**C-axis Drude plasma energy, volume per atom, formation energy and product of resistivity and mean free path across a set of crystals that contain zirconium**

Here are the c-axis Drude plasma energy, volume per atom, formation energy and product of resistivity and mean free path I got for 6 crystals that contain zirconium. All values were calculated in VASP with PBEsol.

| crystal | structure | c-axis Drude plasma energy (eV) | volume per atom (Å³) | formation energy (eV/atom) | resistivity × mean free path (×10⁻¹⁶ Ω m²) |
|---|---|---|---|---|---|
| ZrHf2CN2 | I4/mmm | 4.656 | 11.8 | −1.68 | 10.5 |
| Zr2HfC3 | I4/mmm | 3.069 | 12.6 | −0.96 | 33.5 |
| Zr2Si | I4/mcm | 4.576 | 18.9 | −0.85 | 19.2 |
| ZrRu2Si2 | I4/mmm | 5.876 | 15.3 | −0.81 | 13.1 |
| ZrNbMoC2 | R3m | 3.731 | 13.0 | −0.56 | 17.6 |
| Zr3Mo2 | R-3m | 5.284 | 19.0 | −0.03 | 10.6 |

Crystals with a larger volume per atom mostly had a higher formation energy as well. This did not hold for Zr2Si compared with ZrNbMoC2. With a larger volume per atom of 18.9 Å³ against 13.0 Å³, Zr2Si still had a lower formation energy, −0.85 eV/atom against −0.56 eV/atom. The 3 crystals that contain carbon had a mean formation energy of −1.07 eV/atom, against −0.56 eV/atom for the rest.